For 12 films with (11-20) faces, the table gives the mean nearest-neighbour distance and surface energy. The calculations used PET-MAD-S 1.6 as implemented in UPET 0.3.1.

```
crystal           crystal structure    film  mean nearest-neighbour distance (Å)  surface energy (J/m²)
Pb3TeSeS(11-20)                P3m1   8.9 Å                                2.833                   0.26
CdSnAs2(11-20)                 R-3m   4.0 Å                                2.524                   0.30
KInS2(11-20)                   R-3m   5.8 Å                                2.658                   0.47
In2SbP(11-20)                   R3m   8.8 Å                                2.609                   0.48
Al2InAsP2(11-20)               P3m1   6.0 Å                                2.388                   0.87
Lu(11-20)                       hcp   5.2 Å                                3.261                   1.22
AlGaIn2N4(11-20)                R3m   6.7 Å                                1.940                   1.47
WN(11-20)                  wurtzite   7.2 Å                                1.966                   1.60
ZnCu6(11-20)                   R-3m   5.1 Å                                2.445                   1.72
AlIr(11-20)                    R-3m   5.6 Å                                2.507                   2.31
BN(11-20)                  wurtzite  12.8 Å                                1.522                   2.35
NbMoCN(11-20)                P6_3mc   5.9 Å                                2.072                   2.86
```

Where the surface energy is higher, the mean nearest-neighbour distance is usually smaller. Compare Lu(11-20) and CdSnAs2(11-20). The surface energy is 1.22 J/m² for Lu(11-20) and 0.30 J/m² for CdSnAs2(11-20). The mean nearest-neighbour distance of Lu(11-20), 3.261 Å, is nevertheless larger than that of CdSnAs2(11-20), 2.524 Å. The largest mean nearest-neighbour distance in the table is that of Lu(11-20), 3.261 Å. The smallest is that of BN(11-20), 1.522 Å. Although AlIr(11-20) and BN(11-20) have similar surface energies, 2.31 J/m² and 2.35 J/m², their mean nearest-neighbour distances of 2.507 Å and 1.522 Å are clearly different.